### The distance to the site's neighbours and change in volume per atom of some lead-doped crystals that contain tellurium

We calculated the distance to the site's neighbours and change in volume per atom of 9 lead-doped crystals that contain tellurium with rVV10. The calculations were run in the unnamed plane-wave code. The results are in the table.

| crystal | crystal structure | defect | mean distance to neighbours (Å) | change in volume (%) |
|---|---|---|---|---|
| Ga2GeSb2Te7 | P3m1 | Pb-doped, cell of 48 atoms | 3.181 | 1.723 |
| In3Te4 | R-3m | Pb-doped, cell of 28 atoms | 3.205 | 1.014 |
| GaGe2SbTe5 | P3m1 | Pb-doped, cell of 36 atoms | 3.223 | 0.210 |
| Bi3SbTe5Se | Cm | Pb-doped, cell of 40 atoms | 3.235 | 0.241 |
| Sn2Sb2Te4S | P-3m1 | Pb-doped, cell of 36 atoms | 3.238 | -0.085 |
| GeBi2Te4 | R3m | Pb-doped, −1.5% biaxial strain in the (0001) plane, cell of 28 atoms | 3.244 | 0.020 |
| Bi2Sb2Te5S | Cm | Pb-doped, cell of 30 atoms | 3.248 | 0.318 |
| Bi3Te2S | P-3m1 | Pb-doped, cell of 36 atoms | 3.251 | -0.054 |
| BiSbTe3 | R3m | Pb-doped, cell of 35 atoms | 3.273 | -0.481 |

The largest change in volume per atom belongs to Pb-doped Ga2GeSb2Te7, with 1.723 %. The smallest change in volume per atom belongs to Pb-doped BiSbTe3, with -0.481 %. In most cases, a larger distance to the site's neighbours goes with a smaller change in volume per atom. There may be exceptions.

An exception is Pb-doped Bi2Sb2Te5S. Its distance to the site's neighbours is larger than that of Pb-doped GaGe2SbTe5, at 3.248 Å against 3.223 Å. Its change in volume per atom is larger, though, at 0.318 % against 0.210 %. Taking only the 5 crystals that contain bismuth, the mean change in volume per atom is 0.009 %. Taking all the others, it is 0.716 %.